Values of effective hole mass, band gap and volume per atom for 9 crystals that contain cadmium follow. They were calculated with rVV10 in the unnamed code. Unlike the other columns, the mean atomic mass is taken from the formula.

| crystal | structure | hole mass (mₑ) | band gap (eV) | mean atomic mass (u) | volume per atom (Å³) |
|---|---|---|---|---|---|
| CdI2 | P4_2/nmc | 0.6 | 1.690 | 122.07 | 40.962 |
| CdHg3O4 | Pm | 1.3 | 0.452 | 97.27 | 16.200 |
| CdSn5S6 | Pm | 0.4 | 0.593 | 74.86 | 25.110 |
| Mg5CdPb6O12 | I4mm | 1.2 | 0.875 | 69.55 | 18.214 |
| CdSn5O6 | Pm | 1.3 | 0.926 | 66.83 | 18.371 |
| CdSnO2 | P4/nmm | 0.9 | 1.054 | 65.78 | 17.038 |
| La2MnCdO6 | R-3 | 3.1 | 1.887 | 54.12 | 13.349 |
| CdGe2Cl6 | P-3m1 | 2.3 | 2.465 | 52.26 | 25.745 |
| CdNiCl4 | C2/m | 1.4 | 1.309 | 52.15 | 22.528 |

Where the mean atomic mass is higher, the effective hole mass is mostly smaller. Compared with CdSnO2, CdHg3O4 has the higher mean atomic mass (97.27 u against 65.78 u), yet its effective hole mass of 1.3 mₑ is larger than the 0.9 mₑ of CdSnO2. Another exception: La2MnCdO6 exceeds CdNiCl4 in mean atomic mass (54.12 u against 52.15 u), while its effective hole mass of 3.1 mₑ is larger than the 1.4 mₑ of CdNiCl4. La2MnCdO6 has the largest effective hole mass (3.1 mₑ), CdSn5S6 the smallest effective hole mass (0.4 mₑ).